### Films that contain tungsten: work function and density of states near the Fermi level

I run LDA calculations in SIESTA for 10 films that contain tungsten, and the table shows the resulting work function and density of states near the Fermi level. The structures come from an earlier relaxation with r2SCAN, not with the method used here.

| crystal | crystal structure | film | work function (eV) | DOS within 0.2 eV of the Fermi level (states/eV per atom) |
|---|---|---|---|---|
| Ta4W(100) | I4/m | 3.6 Å | 3.93 | 1.25 |
| Nb2W(001) | I4/mmm | 19.4 Å | 3.44 | 1.07 |
| TiW3(100) | C2/m | 13.4 Å | 4.61 | 0.88 |
| NbWCN(11-20) | P3m1 | 4.4 Å | 4.02 | 0.80 |
| VW3(010) | Cmmm | 8.9 Å | 4.72 | 0.79 |
| TiWSi2(100) | Pmn2_1 | 7.9 Å | 4.38 | 0.76 |
| TaW2Mo2(100) | C2/m | 12.9 Å | 4.14 | 0.70 |
| NbWO4(100) | Cmmm | 3.5 Å | 6.08 | 0.59 |
| HfWO4(010) | Cmmm | 3.5 Å | 4.81 | 0.52 |
| WGe2(101) | I4/mmm | 12.3 Å | 4.93 | 0.40 |

Crystals with a higher density of states near the Fermi level mostly have a smaller work function, though not without exception. Compare TiW3(100) with TaW2Mo2(100). The density of states near the Fermi level is 0.88 states/eV per atom for TiW3(100) and 0.70 states/eV per atom for TaW2Mo2(100). The work function is 4.61 eV and 4.14 eV. So TiW3(100) has the higher density of states near the Fermi level and yet the larger work function. The density of states near the Fermi level ranges from 0.40 states/eV per atom for WGe2(101) up to 1.25 states/eV per atom for Ta4W(100).